Longitudinal speed of sound and elastic constant C12 of crystals of space group I-4, calculated

The table below lists longitudinal speed of sound and elastic constant C12 for 14 crystals of space group I-4. All values were calculated with PBE in Quantum ESPRESSO 7.5.

| crystal | longitudinal speed of sound (km/s) | C12 (GPa) |
|---|---|---|
| AlInCdTe4 | 2.84 | 17.00 |
| ZnGaInTe4 | 2.97 | 22.88 |
| GaInCdSe4 | 3.15 | 22.53 |
| ZnIn2Se4 | 3.17 | 23.51 |
| Sc2CdS4 | 3.55 | 19.56 |
| SiGeS4 | 4.04 | -1.88 |
| SiGeO4 | 4.61 | -15.21 |
| LiCdPO4 | 4.81 | 42.19 |
| AlGa4P5 | 6.30 | 44.53 |
| Si9Pb | 6.56 | 41.68 |
| Si9Sn | 7.41 | 43.46 |
| ScAl2InN4 | 7.61 | 129.32 |
| SiGe5N8 | 7.97 | 151.81 |
| Si5GeC4 | 9.98 | 73.85 |

In most cases, a higher elastic constant C12 goes with a higher longitudinal speed of sound. An exception: ZnGaInTe4 has a higher elastic constant C12 than SiGeO4 (22.88 GPa, -15.21 GPa), but a lower longitudinal speed of sound (2.97 km/s, 4.61 km/s).